# Crystals of three elements, with calculated elastic constant C12, Young's modulus and minimum optical phonon frequency

The elastic constant C12, Young's modulus and minimum optical phonon frequency listed here for 17 crystals of three elements are calculated values. We obtained them with PET-OMat-S in UPET. The column with the mean atomic mass was not calculated. It is simply worked out from the chemical formula.

| crystal | structure | mean atomic mass (u) | C12 (GPa) | Young's modulus (GPa) | min. optical phonon at Γ (cm⁻¹) |
|---|---|---|---|---|---|
| BaLi4N2 | I4_1/amd | 28 | 12.2 | 46 | 37.8 |
| Na6SeS2 | I4/mmm | 31 | 14.4 | 36 | 74.3 |
| TiNi2O4 | spinel | 33 | 137.0 | 196 | 152.6 |
| Ti6SeS5 | P-6m2 | 44 | 59.1 | 234 | 89.2 |
| Ti2SiGe | P-6m2 | 49 | 77.5 | 99 | 178.1 |
| NiIrSi4 | P4/mmm | 61 | 103.2 | 114 | 122.4 |
| CoNiCu2 | I-4m2 | 61 | 151.8 | 176 | 187.2 |
| Ti2CuMo | Heusler | 64 | 111.7 | 146 | 179.4 |
| BaEuSi4 | P-3m1 | 67 | 55.6 | 77 | 80.4 |
| Ag4WO4 | I4/mmm | 75 | 104.5 | 37 | 31.1 |
| CdCuSe2 | R3m | 83 | 42.5 | 30 | 41.1 |
| MgInAg2 | Heusler | 89 | 67.6 | 44 | 78.7 |
| Co3Pd3Sb2 | P4mm | 92 | 108.9 | 132 | 74.3 |
| In2CuSn | P4/mmm | 103 | 31.0 | 25 | -31.4 |
| CoSnSb2 | R3m | 105 | 48.3 | 16 | 29.8 |
| TaV2W | Heusler | 117 | 171.0 | 83 | 131.2 |
| Ta2NbMo3 | P4/mmm | 124 | 155.3 | 160 | 66.6 |

As a rule, the Young's modulus is higher where the minimum optical phonon frequency is higher. This is a tendency, not a strict law. TaV2W and Ta2NbMo3 are an example where the tendency fails: the minimum optical phonon frequency of TaV2W is higher (131.2 cm⁻¹ against 66.6 cm⁻¹), and still its Young's modulus, 83 GPa, is lower than the 160 GPa found for Ta2NbMo3. Of the crystals listed, Ti6SeS5 has the highest Young's modulus (234 GPa) and CoSnSb2 the lowest (16 GPa). If you separate the 4 crystals that contain titanium from the others, their mean Young's modulus is 169 GPa, against 75 GPa for the remainder. Imaginary phonon frequencies are written as negative numbers in this table. Their presence means that the structure, in this form, is not stable.